Point defects in crystals that contain yttrium: distance to the site's neighbours and change in volume per atom

For 11 point defects in crystals that contain yttrium I calculated the distance to the site's neighbours and change in volume per atom with r2SCAN, using VASP, and collected the results below.

```
crystal,crystal structure,defect,mean distance to neighbours (Å),change in volume (%)
YIr2Si2,I4/mmm,"Ge-doped, cell of 25 atoms",2.47,0.66
YIr2,cubic Laves,25% Zr,3.13,-1.53
YN,rock salt,"S-doped, cell of 32 atoms",2.62,2.55
LuYTa2O8,C2,12.5% F,2.12,0.92
Y3Au3Sb4,I-43d,8.33% Hg,2.99,0.65
Y2TaNbO8,C2,12.5% P,1.98,6.43
Y2H2C,P-3m1,"Si-doped, cell of 30 atoms",2.73,4.23
YScN2,C2/m,16.7% C,2.41,2.12
LaY3Se4,Pm-3m,"Sr-doped, cell of 32 atoms",2.92,0.26
YHSe,P-6m2,"N-doped, cell of 24 atoms",2.86,-3.60
RbYS2,R-3m,"K-doped, cell of 28 atoms",3.29,-0.68
```

K-doped RbYS2 has the largest distance to the site's neighbours in the table at 3.29 Å, and Y2TaNbO8 with 12.5% P the smallest at 1.98 Å. There is a rough inverse trend. A larger change in volume per atom usually comes with a smaller distance to the site's neighbours. This does not hold for Si-doped Y2H2C and LuYTa2O8 with 12.5% F, though: the change in volume per atom of Si-doped Y2H2C is larger (4.23 % compared with 0.92 %), yet its distance to the site's neighbours is larger than that of LuYTa2O8 with 12.5% F (2.73 Å compared with 2.12 Å).